For this exercise we took 13 crystals that contain gallium and calculated their elastic constant C44, transverse speed of sound and Young's modulus with PBE, using VASP 6.6.1. The results are in the table. These results did not show whether each of the crystals can be made in practice, and some of them exist only on paper.

| crystal | C44 (GPa) | transverse speed of sound (km/s) | Young's modulus (GPa) |
|---|---|---|---|
| Al3GaIn2As6 (P3m1) | 26.93 | 2.704 | 83 |
| Ga5SbAs2P2 (R3m) | 34.22 | 1.825 | 44 |
| AlGa2As3 (P3m1) | 35.76 | 2.975 | 100 |
| Ga5As4P (R3m) | 37.81 | 2.951 | 104 |
| Zn3Ga2O6 (R3m) | 45.42 | 2.878 | 127 |
| GaInP2 (P-4m2) | 49.97 | 2.997 | 98 |
| Ga3AlAs4 (P-4m2) | 51.07 | 2.939 | 100 |
| Ga3AlAs4 (P-43m) | 51.16 | 2.943 | 100 |
| GaP (zinc blende) | 64.43 | 3.572 | 126 |
| GaInO3 (P6_3/mmc) | 87.47 | 3.361 | 190 |
| ScGa2InO6 (P-3m1) | 93.89 | 3.700 | 201 |
| GaAlN2 (P3m1) | 96.95 | 4.923 | 279 |
| TiGa3N4 (Pm-3m) | 124.94 | 4.007 | 268 |

- Looking down the transverse speed of sound column, we found the largest value for GaAlN2 (4.923 km/s) and the smallest for Ga5SbAs2P2 (1.825 km/s).
- When we sorted the crystals by elastic constant C44, the transverse speed of sound mostly rose along with it: where the elastic constant C44 was higher, the transverse speed of sound was usually higher too.
- The trend breaks for Ga3AlAs4 (P-4m2) and AlGa2As3. Although the elastic constant C44 of Ga3AlAs4 (P-4m2) is higher (51.07 GPa, compared with 35.76 GPa for AlGa2As3), the transverse speed of sound of Ga3AlAs4 (P-4m2) is lower (2.939 km/s, compared with 2.975 km/s).